## Worked example with crystals that contain ruthenium: densities of states near the Fermi level

Below you will find 6 crystals that contain ruthenium. Their densities of states near the Fermi level were calculated with LDA, and FLEUR MaX-R8.1 was the program used. For the geometry, the structures were taken as relaxed earlier with PBEsol. The mean atomic mass in the table is not a calculated result. It follows directly from the chemical formula.

```
crystal,DOS within 0.2 eV of the Fermi level (states/eV per atom),mean atomic mass (u)
Al5Ru (Amm2),0.4,39
YRu2Si2 (I4/mmm),0.5,69
PdRuGe (P6_3/mmc),0.8,93
RhRu3 (Pmm2),0.9,102
NbRu2Mo (P4/mmm),1.1,98
TiRu6W (P4/mmm),1.2,105
```

Looking down the column, TiRu6W has the highest density of states near the Fermi level in the table (1.2 states/eV per atom), while Al5Ru has the lowest (0.4 states/eV per atom). As a general pattern, the mean atomic mass tends to be higher where the density of states near the Fermi level is higher. Some crystals may not follow it. Not every pair follows it. Compare NbRu2Mo and RhRu3: the density of states near the Fermi level of NbRu2Mo is 1.1 states/eV per atom, that of RhRu3 is 0.9 states/eV per atom, but for the mean atomic mass we find 98 u for NbRu2Mo and 102 u for RhRu3, so the mean atomic mass of NbRu2Mo is lower.